## Overview of band gaps for crystals that contain zinc

I've put the band gaps of 15 crystals that contain zinc into the table below. The figures come from LDA calculations run in GPAW. For the geometries, I used structures that had been relaxed with PBE+D3(BJ) beforehand. I worked out the mean atomic mass from each formula, so it isn't a product of the calculations.

| crystal | band gap (eV) | mean atomic mass (u) |
|---|---|---|
| ZnSiCS (R3m) | 0.00 | 34 |
| TiZnCl2O2 (Pmm2) | 2.10 | 36 |
| Zn2NCl (R3m) | 0.00 | 45 |
| ZnS (zinc blende) | 1.92 | 49 |
| MgZnAsCl (P3m1) | 0.00 | 50 |
| ZnSnO2 (Imma) | 1.28 | 54 |
| ZnSnO2 (P4/nmm) | 1.27 | 54 |
| ZnCd2Cl6 (C2/m) | 3.31 | 56 |
| Zn2PI (R3m) | 0.67 | 72 |
| ZnHg2S3 (C2) | 1.21 | 94 |
| ZnPbSeS (P3m1) | 0.17 | 96 |
| ZnSnTe2 (P-6m2) | 0.00 | 110 |
| ZnHg2Se3 (C2) | 0.63 | 117 |
| ZnPtSb3 (I4mm) | 0.00 | 125 |
| ZnHg2Te3 (C2) | 0.24 | 142 |

As far as this table goes, knowing the band gap of a crystal tells you little about its mean atomic mass. The 3 crystals that contain oxygen have a mean band gap of 1.55 eV, compared with 0.68 eV for the rest. The band gap decreases consistently along ZnHg2S3 1.21 eV, ZnHg2Se3 0.63 eV, ZnHg2Te3 0.24 eV, in which one element is exchanged for the one below it in the same group. These results don't show whether each crystal can be made, and a few of them have only ever existed on paper.